## The formation energy and density of states near the Fermi level of crystals of space group P4mm

The table below lists the formation energy and density of states near the Fermi level of 12 crystals of space group P4mm, all calculated with PBE in GPAW 26.7.0.

| crystal | formation energy (eV/atom) | DOS within 0.2 eV of the Fermi level (states/eV per atom) |
|---|---|---|
| Hf2HgN2 | -0.73 | 0.4 |
| BaZrNbPbO6 | -2.62 | 0.3 |
| Co2Cu4PtRu | 0.08 | 0.8 |
| Co2NiCu4Pt | 0.04 | 0.7 |
| MnAlInCu | -0.02 | 0.4 |
| Al2CuPt | -0.56 | 0.3 |
| MnCr3GaIn | 0.12 | 0.9 |
| Cu2Ru2SbAs | -0.05 | 0.4 |
| MgHfOs2C4 | 0.36 | 0.5 |
| Ba2Pd4Sb3P | -0.70 | 0.5 |
| SrZrAl4Pd4 | -0.69 | 0.6 |
| Ba2Hf2N3F3 | -2.13 | 0.1 |

With 0.36 eV/atom, MgHfOs2C4 shows the highest formation energy of the set, whereas BaZrNbPbO6, at -2.62 eV/atom, shows the lowest formation energy. In most cases, a crystal with a higher density of states near the Fermi level also has a higher formation energy. For SrZrAl4Pd4 and MnAlInCu the tendency does not hold. With 0.6 states/eV per atom, the density of states near the Fermi level of SrZrAl4Pd4 is higher than the 0.4 states/eV per atom of MnAlInCu, yet its formation energy, -0.69 eV/atom, is lower than -0.02 eV/atom. A mean formation energy of -1.82 eV/atom is found for the 3 crystals that contain barium, compared with -0.16 eV/atom for the others.